Summary of calculated volume per atom, density and lattice parameter c in crystals of space group P6_3/mcm that contain antimony

This table covers 8 crystals of space group P6_3/mcm that contain antimony. The volume per atom, density and lattice parameter c shown for each were computed with MACE-MPA-0, and the runs were done in MACE 0.3.16.

| crystal | volume per atom (Å³) | density (g/cm³) | c (Å) |
|---|---|---|---|
| Sc5FeSb3 | 21.473 | 5.5 | 5.949 |
| Zr5Sb3As | 21.360 | 7.7 | 5.932 |
| Zr5SiSb3 | 21.084 | 7.4 | 5.824 |
| Sc5CoSb3 | 21.292 | 5.6 | 5.940 |
| Zr5Bi3Sb | 23.363 | 9.5 | 6.079 |
| La5Sb3 | 32.802 | 6.7 | 6.638 |
| Sc5PtSb3 | 21.746 | 6.7 | 6.000 |
| Sc5NiSb3 | 21.265 | 5.6 | 5.952 |

The volume per atom and the lattice parameter c tend to move in the same direction here, so crystals with a larger volume per atom generally have a larger lattice parameter c. The trend does not hold for Zr5Sb3As and Sc5NiSb3. With 21.360 Å³ against 21.265 Å³, Zr5Sb3As has the larger volume per atom, and still its lattice parameter c, at 5.932 Å, is smaller than that of Sc5NiSb3, at 5.952 Å. The lattice parameter c is largest for La5Sb3, with 6.638 Å, and smallest for Zr5SiSb3, with 5.824 Å.